The table lists the gap between filled and empty levels and defect formation energy of 15 point defects in crystals that contain molybdenum. All values were calculated with rev-vdW-DF2 in Quantum ESPRESSO.

```
crystal	crystal structure	defect	gap between filled and empty levels (eV)	defect formation energy (eV)
WMoTeSe3	P3m1	Se-on-Te antisite (next to 3 W), cell of 36 atoms	0.408	-0.971
WMoSe3S	P3m1	S-on-Se antisite (site 3 of 3), cell of 24 atoms	0.705	-0.524
W2Mo2Te5Se3	P3m1	W-on-Mo antisite (site 1 of 2), cell of 36 atoms	0.549	0.489
WMoSe2S2	P-6m2	Se-on-S antisite, cell of 24 atoms	0.876	0.574
Mo4Te5S3	Pm	Te vacancy (site 1 of 5), cell of 23 atoms	0.000	2.576
Mo4Te7Se	P3m1	Te vacancy (site 6 of 7), cell of 35 atoms	0.000	2.670
WMo2Se2S4	P3m1	Se vacancy (next to 3 Mo), cell of 35 atoms	0.026	2.680
MoSeS	P-6m2	Se vacancy, cell of 23 atoms	0.346	2.721
WMoS4	P-6m2	S vacancy (next to 3 Mo), +1.6% biaxial strain in the (0001) plane, cell of 23 atoms	0.040	3.424
W3MoSe7S	P3m1	Mo interstitial, cell of 37 atoms	0.000	3.658
MoSnS4	P-6m2	S vacancy (next to 3 Mo), cell of 23 atoms	0.000	3.699
MoTeSe	P-6m2	Te-on-Mo antisite (next to 6 Se), cell of 24 atoms	0.047	4.488
WMoTe3S	P3m1	W-on-Te antisite (site 2 of 3), cell of 24 atoms	0.000	4.674
WMoSe4	C2/m	W-on-Se antisite (site 4 of 4), cell of 24 atoms	0.000	5.692
MoS2	R3m	Mo vacancy, −1% biaxial strain in the (0001) plane, cell of 35 atoms	0.000	7.034
```

- Taken together, the 10 crystals that contain selenium average 0.296 eV in gap between filled and empty levels. The remaining crystals average 0.008 eV.
- In most pairs of crystals, the one with the larger gap between filled and empty levels has the lower defect formation energy.
- Compare the Te-on-Mo antisite in MoTeSe with the Te vacancy in Mo4Te5S3. The Te-on-Mo antisite in MoTeSe has the larger gap between filled and empty levels of the two, 0.047 eV against 0.000 eV. Its defect formation energy is still higher, 4.488 eV against 2.576 eV. This pair is an exception.

The defect energies assume neutral defects. Atoms added or removed are exchanged with the pure elements.